Calculated densities of states near the Fermi level of crystals that contain nitrogen

Calculated values (PBE, VASP) of the densities of states near the Fermi level are tabulated for 10 crystals that contain nitrogen. The crystal structures had been relaxed beforehand with LDA. The mean atomic mass requires no calculation beyond the formula.

| crystal | structure | mean atomic mass (u) | DOS within 0.2 eV of the Fermi level (states/eV per atom) |
|---|---|---|---|
| W4N3 | I4/mmm | 111.1 | 0.670 |
| Zr2Nb3N5 | R-3m | 53.1 | 0.421 |
| ZrTaSiN | R3m | 78.6 | 0.405 |
| Zr2Ti3N5 | R-3m | 39.6 | 0.391 |
| Zr2Hf3N5 | R-3m | 78.8 | 0.319 |
| NbN | wurtzite | 53.5 | 0.290 |
| ZrHfN2 | P-6m2 | 74.4 | 0.253 |
| Al5P2N3 | R-3m | 23.9 | 0.195 |
| HfWN2 | P-6m2 | 97.6 | 0.169 |
| Y5P2N3 | R-3m | 54.8 | 0.157 |

W4N3 has the highest density of states near the Fermi level (0.670 states/eV per atom) and Y5P2N3 the lowest density of states near the Fermi level (0.157 states/eV per atom). No tendency linking the density of states near the Fermi level to the mean atomic mass can be made out from these values.